Calculations with PET-OMat-S, performed in UPET, provide the density and mean nearest-neighbour distance of the 11 crystals of three elements shown below. No calculation is involved in the mean atomic mass, which is obtained from the formula of each crystal.

```
crystal   structure  density (g/cm³)  mean nearest-neighbour distance (Å)  mean atomic mass (u)
Ag2Au3Sn       C2/m            13.47                                 2.87                   154
Hf5N5O2        C2/m            11.79                                 2.17                    83
TaIr3O8        Cmmm            10.83                                 2.00                    74
NiAg2Ru      P4/mmm            10.42                                 2.69                    94
AuPdSn2       P-3m1            10.13                                 2.79                   135
ErNi4Ag       F-43m            10.12                                 2.59                    85
SrScCu10     P6/mmm             7.10                                 2.56                    64
MnFeP        P4/nmm             6.84                                 2.25                    47
Zn3TeN4      Pmn2_1             6.06                                 2.00                    47
CdIBr        P4/nmm             5.31                                 3.17                   106
Si2CN4         Aea2             2.18                                 1.50                    18
```

There is a general tendency for the mean atomic mass to be higher when the mean nearest-neighbour distance is larger. The tendency does not hold for MnFeP and TaIr3O8: MnFeP has the larger mean nearest-neighbour distance of the two, 2.25 Å against 2.00 Å, but its mean atomic mass, 47 u, is lower than that of TaIr3O8, 74 u. At 3.17 Å, CdIBr has the largest mean nearest-neighbour distance in the table, and Si2CN4, at 1.50 Å, has the smallest.